Here are surface energy and mean nearest-neighbour distance for 9 films with (11-20) faces that contain oxygen. All values come from MACE-MPA-0 calculations run in MACE.

```
crystal	crystal structure	film	surface energy (J/m²)	mean nearest-neighbour distance (Å)
Al2O3(11-20)	R3m	9.0 Å	1.38	1.8098
Li2TaNbO6(11-20)	R-3	5.2 Å	0.78	1.8893
YAlO3(11-20)	R-3c	8.0 Å	1.17	1.9454
MgPtO2(11-20)	R-3m	8.9 Å	0.84	1.9582
AlInCdO4(11-20)	R3m	5.0 Å	0.91	1.9608
Mg2ZnCdO4(11-20)	P3m1	6.7 Å	0.96	1.9675
MgZn2HgO4(11-20)	P3m1	8.4 Å	0.65	1.9845
BaSb2O6(11-20)	P-31m	8.1 Å	0.98	2.0499
YZnPO(11-20)	R-3m	7.7 Å	0.92	2.2929
```

Al2O3(11-20) comes out with the highest surface energy, 1.38 J/m². The lowest surface energy belongs to MgZn2HgO4(11-20), at 0.65 J/m². We see no clear connection between mean nearest-neighbour distance and surface energy for these crystals. A close match in mean nearest-neighbour distance doesn't mean a close surface energy. Compare YAlO3(11-20) (1.9454 Å, 1.17 J/m²) with MgPtO2(11-20) (1.9582 Å, 0.84 J/m²). Splitting the table: the 3 crystals that contain aluminium average 1.15 J/m² in surface energy, the rest 0.85 J/m².